The band gap and volume per atom of 10 crystals of four elements were computed with VASP, using rSCAN, and are shown in the following table. Unlike the other columns, the mean atomic mass is taken from the formula, not from the calculations.

```
crystal     structure  band gap (eV)  mean atomic mass (u)  volume per atom (Å³)
Ba2ScCu3O7       Pmmm          0.000                  47.9                 12.73
WMoAs2P2           Cm          0.000                  81.9                 15.85
Al3In2Sb4P        R3m          0.000                  82.9                 29.74
Nb4VC2N3        P-6m2          0.000                  48.9                 10.82
Ga3In2Sb4P        R3m          0.000                  95.7                 29.63
ZnCdTeSe         P3m1          0.307                  96.1                 28.79
Ta3NbN4O4          Cm          2.281                  63.0                 13.56
Ca2ScNbO6        Pmm2          2.874                  31.4                 13.19
Ba3Zr2HfO9      P-3m1          3.833                  61.1                 14.68
Ba2ZrSnO6       Fm-3m          4.772                  58.1                 14.43
```

The volume per atom ranges from 10.82 Å³ for Nb4VC2N3 to 29.74 Å³ for Al3In2Sb4P. In most cases, the crystals with a higher mean atomic mass are also those with a larger volume per atom. The tendency does not hold for Nb4VC2N3 and Ca2ScNbO6. With 48.9 u against 31.4 u, Nb4VC2N3 has the higher mean atomic mass, but with 10.82 Å³ against 13.19 Å³, its volume per atom is smaller. The mean volume per atom is 25.07 Å³ for the 3 crystals that contain phosphorus and 15.46 Å³ for all others. These calculations say nothing about whether all of the crystals can be made, and several of them exist only on paper.